The table lists the density of states near the Fermi level and work function of 13 films that contain nitrogen, calculated with PBEsol in SIESTA 5.4.2. Each structure was first relaxed with r2SCAN.

```
crystal          crystal structure    film  DOS within 0.2 eV of the Fermi level (states/eV per atom)  work function (eV)
TaMoN(110)                  P4/nmm  10.8 Å                                                      0.384                3.55
Hf4N3(100)                  I4/mmm  11.2 Å                                                      0.461                2.51
TiAlN2(11-20)                 R-3m   7.2 Å                                                      0.387                3.61
Ta2W2CN3(100)                 Imm2   7.3 Å                                                      0.457                4.36
Nb2CN(100)                    Imm2   8.9 Å                                                      0.594                3.68
TiNb2N3(010)                  Cmcm   7.6 Å                                                      0.471                3.34
ZrHf3Ti2N6(100)               C2/m  14.1 Å                                                      0.396                2.78
WMoN(100)                    I-4m2   8.5 Å                                                      0.514                3.85
Zr3HfN4(100)                  Imm2   7.9 Å                                                      0.547                3.12
VMoN2(11-20)                 P-6m2   8.4 Å                                                      0.452                4.07
Hf2CN(11-20)                  R-3m   4.8 Å                                                      0.527                3.11
HfTaN2(11-20)                P-6m2   6.0 Å                                                      0.438                3.65
HfTiNbN3(11-20)               P3m1   6.2 Å                                                      0.487                3.02
```

These data show no clear trend of density of states near the Fermi level with work function. The work function ranges from 2.51 eV for Hf4N3(100) to 4.36 eV for Ta2W2CN3(100). Nb2CN(100) and HfTaN2(11-20) almost match in work function (3.68 eV against 3.65 eV). Their densities of states near the Fermi level, 0.594 states/eV per atom and 0.438 states/eV per atom, do not. The 6 crystals that contain hafnium have a mean work function of 3.03 eV, the others one of 3.78 eV.